In this table, 6 films that contain iridium appear with their mean nearest-neighbour distance, work function and density of states near the Fermi level. None of the numbers were measured. All were calculated with PBEsol in the unnamed code.

| crystal | crystal structure | film | mean nearest-neighbour distance (Å) | work function (eV) | DOS within 0.2 eV of the Fermi level (states/eV per atom) |
|---|---|---|---|---|---|
| Ir2Ru5B14(100) | – | 10 Å, Ir at the surface | 1.8956 | 5.29 | 0.266 |
| CoIr2Ru(010) | Cm | 5.4 Å | 2.4959 | 4.82 | 1.618 |
| Al5Co2NiIr2(110) | P2/m | 5.3 Å | 2.4171 | 4.54 | 0.610 |
| IrO2(101) | rutile | 10.3 Å | 1.9283 | 5.26 | 0.548 |
| Al13Co6Ni3Pt2Ir6(110) | – | 8 Å, Pt at the surface | 2.4388 | 4.86 | 0.653 |
| Al13Co6Ni3Ag2Ir6(110) | – | 8 Å, Ag at the surface | 2.4503 | 4.49 | 0.562 |

Sorting by mean nearest-neighbour distance brings out a trend: the density of states near the Fermi level is mostly higher where the mean nearest-neighbour distance is larger, even if not in every case. Against this tendency, Al13Co6Ni3Ag2Ir6(110) has a larger mean nearest-neighbour distance than Al5Co2NiIr2(110) (2.4503 Å against 2.4171 Å) but a lower density of states near the Fermi level (0.562 states/eV per atom against 0.610 states/eV per atom).